Boron interstitials compared by maximum shift of a host atom and defect formation energy

This table holds maximum shift of a host atom and defect formation energy for 7 boron interstitials. The values come from PBE calculations in the unnamed code.

| crystal | crystal structure | defect | max. shift of a host atom (Å) | defect formation energy (eV) |
|---|---|---|---|---|
| ZrGa3 | I4/mmm | B interstitial, cell of 33 atoms | 0.4 | 2.2 |
| ZrCuSi2 | P4/nmm | B interstitial, −1% biaxial strain in the (001) plane, cell of 33 atoms | 0.3 | 0.6 |
| LaFe4Sb12 | Im-3 | B interstitial, cell of 35 atoms | 0.5 | 1.7 |
| Ta2VB6 | R-3m | B interstitial, cell of 37 atoms | 0.8 | 5.4 |
| Hf2TiCN2 | Imm2 | B interstitial, cell of 31 atoms | 0.6 | 3.8 |
| TiCoGe | P-62m | B interstitial, cell of 28 atoms | 0.3 | 1.5 |
| TiMo2Si6 | C222 | B interstitial, cell of 37 atoms | 0.4 | 1.6 |

Defect formation energy and maximum shift of a host atom mostly rise together here. One exception: the B interstitial in ZrGa3 has a higher defect formation energy than the B interstitial in LaFe4Sb12 (2.2 eV against 1.7 eV), while its maximum shift of a host atom is smaller (0.4 Å against 0.5 Å).

All defects are neutral. Their energies refer to exchange of atoms with the pure elements.